Crystals of three elements: longitudinal speed of sound, volume per atom and Young's modulus

So what we're looking at is longitudinal speed of sound, volume per atom and Young's modulus for 12 crystals of three elements, all calculated with PET-OMAD-S in UPET 0.3.1.

```json
[
  {"crystal": "La3YS4", "structure": "Pm-3m", "longitudinal speed of sound (km/s)": 4.525, "volume per atom (Å³)": 23.444, "Young's modulus (GPa)": 79},
  {"crystal": "PtW2Si3", "structure": "Cm", "longitudinal speed of sound (km/s)": 5.018, "volume per atom (Å³)": 14.011, "Young's modulus (GPa)": 197},
  {"crystal": "BaSr3Te4", "structure": "Pm-3m", "longitudinal speed of sound (km/s)": 3.450, "volume per atom (Å³)": 37.623, "Young's modulus (GPa)": 49},
  {"crystal": "HfNiGe", "structure": "half-Heusler", "longitudinal speed of sound (km/s)": 4.796, "volume per atom (Å³)": 16.198, "Young's modulus (GPa)": 188},
  {"crystal": "Si14GePb", "structure": "P-42m", "longitudinal speed of sound (km/s)": 6.434, "volume per atom (Å³)": 21.121, "Young's modulus (GPa)": 109},
  {"crystal": "AlIn3N4", "structure": "Pm-3m", "longitudinal speed of sound (km/s)": 6.707, "volume per atom (Å³)": 11.691, "Young's modulus (GPa)": 284},
  {"crystal": "LiAl2Ru", "structure": "Heusler", "longitudinal speed of sound (km/s)": 6.171, "volume per atom (Å³)": 13.309, "Young's modulus (GPa)": 145},
  {"crystal": "GeSn5N8", "structure": "F-43m", "longitudinal speed of sound (km/s)": 6.655, "volume per atom (Å³)": 12.636, "Young's modulus (GPa)": 269},
  {"crystal": "Sc2GaN3", "structure": "I4/mmm", "longitudinal speed of sound (km/s)": 8.764, "volume per atom (Å³)": 10.660, "Young's modulus (GPa)": 358},
  {"crystal": "KHgCl3", "structure": "cubic perovskite", "longitudinal speed of sound (km/s)": 3.396, "volume per atom (Å³)": 28.431, "Young's modulus (GPa)": 26},
  {"crystal": "MgSnAs2", "structure": "P3m1", "longitudinal speed of sound (km/s)": 3.891, "volume per atom (Å³)": 27.618, "Young's modulus (GPa)": 44},
  {"crystal": "ScTaC2", "structure": "R-3m", "longitudinal speed of sound (km/s)": 7.052, "volume per atom (Å³)": 11.444, "Young's modulus (GPa)": 406}
]
```

There's a tendency here in the other direction. Where the volume per atom is larger, the Young's modulus is usually lower. Not every crystal fits, though. PtW2Si3 has a volume per atom of 14.011 Å³ against 13.309 Å³ for LiAl2Ru, but its Young's modulus, at 197 GPa, is higher than the 145 GPa of LiAl2Ru.

For the Young's modulus, the 3 crystals that contain nitrogen give a mean of 304 GPa, and all the others a mean of 138 GPa. The Young's modulus spans from 26 GPa for KHgCl3 up to 406 GPa for ScTaC2.